For 11 crystals that contain gallium, the mean nearest-neighbour distance and density were calculated with PBEsol in VASP, and the table gathers the results. One column stands apart: the mean atomic mass follows from the composition, not from the calculations.

| crystal | structure | mean nearest-neighbour distance (Å) | mean atomic mass (u) | density (g/cm³) |
|---|---|---|---|---|
| Sc2AlGaO6 | P-6m2 | 1.9389 | 28 | 4.397 |
| KNaAlGaTe4 | I222 | 2.8447 | 84 | 4.712 |
| AlGa2InAs4 | I-42m | 2.4776 | 73 | 5.016 |
| GaIn3As2P2 | R3m | 2.4985 | 78 | 5.115 |
| Ga2Se3 | Cc | 2.3890 | 75 | 5.138 |
| GaCuTeS | Pmm2 | 2.3675 | 73 | 5.449 |
| AlGaIn2AsN3 | P3m1 | 2.0423 | 55 | 5.856 |
| Ga3Sb2N | I-4m2 | 2.3470 | 78 | 5.936 |
| GaAgHg2Te4 | I-4 | 2.7001 | 136 | 7.035 |
| AlGaHg2O4 | P-3m1 | 2.0621 | 70 | 9.266 |
| Ga4Ni3Pt | Cmmm | 2.5156 | 81 | 10.720 |

The largest mean nearest-neighbour distance in the table belongs to KNaAlGaTe4, at 2.8447 Å, and the smallest mean nearest-neighbour distance to Sc2AlGaO6, at 1.9389 Å. A higher mean atomic mass generally goes with a larger mean nearest-neighbour distance here, although individual crystals may not follow it. Ga3Sb2N and AlGa2InAs4 do not fit the pattern. The mean atomic mass of Ga3Sb2N, 78 u, is higher than that of AlGa2InAs4, 73 u, but its mean nearest-neighbour distance is smaller: 2.3470 Å versus 2.4776 Å.